## Calculated ionisation energy and electron affinity for sheets that contain titanium

The following table gives ionisation energy and electron affinity for 10 sheets that contain titanium, as calculated by GPAW 26.7.0 at the r2SCAN+D3(BJ) level.

```
crystal             form  ionisation energy (eV)  electron affinity (eV)
TiS3        single layer                    5.58                   5.039
TiCl3       single layer                    5.70                   5.079
Zr2TiSe6    single layer                    5.74                   5.355
Hf4TiSe10       2 layers                    5.75                   5.363
ZrHf2TiSe8  single layer                    5.77                   5.250
Hf2TiSe3S3  single layer                    5.96                   5.445
TiSn2Se6        2 layers                    6.01                   5.728
TiZnAs2S8       2 layers                    6.17                   5.558
Hf2TiS6         2 layers                    6.50                   5.647
TiSn2S6     single layer                    6.76                   5.823
```

The data show a general tendency for electron affinity to increase as ionisation energy increases. One exception: ionisation energy is 5.77 eV for ZrHf2TiSe8 and 5.74 eV for Zr2TiSe6, while electron affinity is 5.250 eV for ZrHf2TiSe8 and 5.355 eV for Zr2TiSe6, so the electron affinity of ZrHf2TiSe8 is smaller despite its higher ionisation energy. The 5 crystals that contain sulfur have a mean ionisation energy of 6.19 eV. For the others, the mean is 5.79 eV.